### Computed bulk modulus, Poisson's ratio and minimum optical phonon frequency of crystals of space group Fmmm that contain molybdenum

Each row is one of 8 crystals of space group Fmmm that contain molybdenum. The columns hold bulk modulus, Poisson's ratio and minimum optical phonon frequency. The values come from PET-OMAD-S calculations run in UPET 0.3.1.

```
crystal  bulk modulus (GPa)  Poisson's ratio  min. optical phonon at Γ (cm⁻¹)
Ta2WMo2              228.71           0.3567                            65.39
ReMo2                291.43           0.3587                           108.52
HfMoSi               173.82           0.2681                           114.72
TaMoSi               213.23           0.2886                           118.00
TaMo2                232.98           0.3493                           125.77
ZrMoSi               165.98           0.2622                           137.32
NbMo2                222.02           0.3474                           141.94
TiMoSi               178.02           0.2711                           160.69
```

Crystals with a higher bulk modulus mostly have a higher Poisson's ratio as well. Compare TaMo2 with Ta2WMo2. The bulk modulus of TaMo2, 232.98 GPa, is higher than the 228.71 GPa of Ta2WMo2. The Poisson's ratio of TaMo2, 0.3493, is lower than the 0.3567 of Ta2WMo2. This goes against the tendency. The Poisson's ratio ranges from 0.2622 for ZrMoSi to 0.3587 for ReMo2. In TiMoSi 0.2711, ZrMoSi 0.2622, HfMoSi 0.2681, one element goes down its group of the periodic table. The Poisson's ratio rises and falls along the series.